Point defects in crystals that contain sulfur and their change in volume per atom and distance to the site's neighbours

For 9 point defects in crystals that contain sulfur, the change in volume per atom and distance to the site's neighbours were calculated with r2SCAN+rVV10. The program used was VASP. The table below shows the results.

\begin{tabular}{lrrrr}
\hline
crystal & crystal structure & defect & change in volume (\%) & mean distance to neighbours (Å) \\
\hline
Bi2S2O & P4/nmm & 25\% Sb & -2.142 & 2.267 \\
NbWTe2S2 & P-6m2 & Re-doped, cell of 24 atoms & 0.966 & 2.430 \\
MnCr2S4 & spinel & In-doped, cell of 28 atoms & 1.704 & 2.450 \\
HfS2 & CdI2 type & Cr-doped, cell of 27 atoms & -3.068 & 2.450 \\
Ge4Se3S & Pm & 12.5\% Al & -2.219 & 2.469 \\
HfTiS4 & P-3m1 & As-doped, cell of 24 atoms & -0.486 & 2.569 \\
CdCu2GeS4 & Pmn2\_1 & 12.5\% Br & 5.096 & 2.685 \\
ZrMoS4 & P-6m2 & 25\% As & 0.417 & 2.882 \\
Lu4P2S3 & P-6m2 & Si-doped, cell of 27 atoms & 0.956 & 3.084 \\
\hline
\end{tabular}

Among these crystals, the change in volume per atom ranges from −3.068 % for Cr-doped HfS2 to 5.096 % for CdCu2GeS4 with 12.5% Br. For these crystals, the change in volume per atom and the distance to the site's neighbours are not related in any obvious way. Although Re-doped NbWTe2S2 and Si-doped Lu4P2S3 are almost equal in change in volume per atom (0.966 %, 0.956 %), they differ clearly in distance to the site's neighbours (2.430 Å, 3.084 Å).